Computed values for crystals that contain chlorine: effective electron mass and band gap

Calculated with LDA in CP2K, the effective electron mass and band gap of 12 crystals that contain chlorine are set out below. The geometries were taken from an earlier relaxation with PBEsol. The mean atomic mass is not a calculated result but follows from the formula.

```
crystal                  electron mass (mₑ)  mean atomic mass (u)  band gap (eV)
K2BrClO6 (R3m)                        0.978                 28.95            4.2
CdHClO (P6_3mc)                       0.290                 41.22            2.3
Ca2SbCl (P3m1)                        0.308                 59.34            1.2
Cs4MgAs2Cl12 (R-3m)                   0.527                 59.54            3.0
CsMg2TlCl6 (P-6m2)                    0.522                 59.86            4.2
Cs2SnCl6 (Fm-3m)                      0.513                 66.36            2.4
MgTlCl3 (P6_3/mmc)                    0.548                 67.01            4.1
Zn4Cd2Hg2P4BrCl3 (Fmm2)               0.169                 74.85            1.2
Zn2CdHgP2BrCl (Cm)                    0.162                 77.63            1.2
Zn4Cd2Hg2P4Br3Cl (Fmm2)               0.151                 80.41            1.2
Cs4IClF2 (P4/mbm)                     0.525                 91.50            3.7
Cs2Tl2I3Cl3 (R3m)                     0.229                116.16            0.5
```

The effective electron mass ranges from 0.151 mₑ for Zn4Cd2Hg2P4Br3Cl to 0.978 mₑ for K2BrClO6. The band gaps and effective electron masses broadly rise together: crystals with a larger band gap mostly show a larger effective electron mass. One departure from the tendency involves Zn4Cd2Hg2P4Br3Cl and Cs2Tl2I3Cl3. Although Zn4Cd2Hg2P4Br3Cl has the larger band gap of the two, at 1.2 eV against 0.5 eV, its effective electron mass of 0.151 mₑ is smaller than the 0.229 mₑ of Cs2Tl2I3Cl3. Averaged over the 3 crystals that contain zinc, the effective electron mass is 0.161 mₑ. For the others the mean is 0.493 mₑ.